Debye temperature, minimum optical phonon frequency and density for crystals that contain arsenic

The table below gives the Debye temperature, minimum optical phonon frequency and density of 8 crystals that contain arsenic, which I calculated with LDA in CP2K 2026.2.

```
crystal,structure,elastic Debye temperature (K),min. optical phonon at Γ (cm⁻¹),density (g/cm³)
B4SbAsP2,Pmm2,738,140.93,4.756
Al4SbAs3,Cm,363,61.71,3.972
Al4SbAs3,Amm2,364,56.32,3.967
Rb2Ca2SbAs,P4mm,182,43.01,3.505
AlIn2SbAs2,P3m1,250,34.85,5.259
In2BiAs,I-42d,189,32.48,6.710
Ca3AsI3,Pm-3m,243,23.73,4.259
GaIn3BiAs3,Amm2,209,21.50,6.200
```

At the top end of Debye temperature is B4SbAsP2 with 738 K. At the bottom end is Rb2Ca2SbAs with 182 K. As a rule, a higher minimum optical phonon frequency goes with a higher Debye temperature in this table, with some exceptions.

Rb2Ca2SbAs and Ca3AsI3 go against this: Rb2Ca2SbAs has the higher minimum optical phonon frequency of the two (43.01 cm⁻¹ against 23.73 cm⁻¹), yet its Debye temperature is lower (182 K against 243 K). I find a mean Debye temperature of 379 K for the 5 crystals that contain antimony and of 214 K for the remainder.